## Crystals of space group R3m that contain arsenic: density, volume per atom and formation energy

This record gives calculated density, volume per atom and formation energy for 10 crystals of space group R3m that contain arsenic. The calculations were run in SIESTA with AM05. The mean atomic mass column was taken from the formula, not from the calculations.

```
crystal,density (g/cm³),mean atomic mass (u),volume per atom (Å³),formation energy (eV/atom)
Al2Ga3As2P3,3.9,50.6,21.61,-0.4085
AlGa4As2P3,4.2,54.9,21.66,-0.3946
Ga4SbAs2P3,4.5,64.3,23.65,-0.1600
Ga4InAs2P3,4.7,63.6,22.70,-0.3276
Al2Ga3Sb3As2,4.8,77.8,26.89,-0.1966
In2SbAs,5.5,106.6,32.11,-0.1534
GaInAsN,5.9,68.4,19.31,-0.0496
Sb3As,6.4,110.1,28.34,0.0035
AuSbAsBr,7.9,118.4,24.81,0.0501
AuSbAsI,7.9,130.1,27.26,0.1012
```

- The formation energy was highest for AuSbAsI (0.1012 eV/atom) and lowest for Al2Ga3As2P3 (-0.4085 eV/atom).
- In most cases, the crystals with the higher density also showed the higher formation energy.
- Against the tendency, Ga4InAs2P3 shows a higher density than Ga4SbAs2P3 (4.7 g/cm³ vs. 4.5 g/cm³), while its formation energy is lower (-0.3276 eV/atom vs. -0.1600 eV/atom).
- The mean formation energy was -0.3227 eV/atom among the 4 crystals that contain phosphorus and -0.0408 eV/atom among the rest.